## Calculated longitudinal speed of sound, elastic constant C12, minimum optical phonon frequency and maximum zone-centre phonon frequency without LO shift of crystals of space group P4/nmm

I used the unnamed code with PBEsol to calculate the longitudinal speed of sound, elastic constant C12, minimum optical phonon frequency and maximum zone-centre phonon frequency without LO shift of 9 crystals of space group P4/nmm. The table collects the results.

```
crystal,longitudinal speed of sound (km/s),C12 (GPa),min. optical phonon at Γ (cm⁻¹),"max. phonon at Γ, no LO shift (cm⁻¹)"
Ta2Ni3,5.11,225,61,250.76
NaZnGe,3.79,22,87,195.54
YTiGa,4.86,76,96,251.71
TiTaCu,4.84,135,101,258.56
HfTaC2,6.53,204,112,627.79
ZrHfN2,6.84,223,116,532.44
CaPdBN,6.52,93,118,1347.45
HfNbN,5.71,167,121,548.81
ZrVN,7.80,180,176,522.85
```

Of the crystals listed, CaPdBN has the highest maximum zone-centre phonon frequency without LO shift (1347.45 cm⁻¹) and NaZnGe the lowest maximum zone-centre phonon frequency without LO shift (195.54 cm⁻¹). Crystals with a higher maximum zone-centre phonon frequency without LO shift mostly have a higher minimum optical phonon frequency as well. The tendency does not hold for HfTaC2 and ZrVN. The maximum zone-centre phonon frequency without LO shift of HfTaC2 is higher (627.79 cm⁻¹ against 522.85 cm⁻¹), but its minimum optical phonon frequency (112 cm⁻¹) is lower than that of ZrVN (176 cm⁻¹). The minimum optical phonon frequency of ZrHfN2 is 116 cm⁻¹ and that of ZrVN is 176 cm⁻¹, although the maximum zone-centre phonon frequency without LO shift of the two hardly differs (532.44 cm⁻¹ and 522.85 cm⁻¹).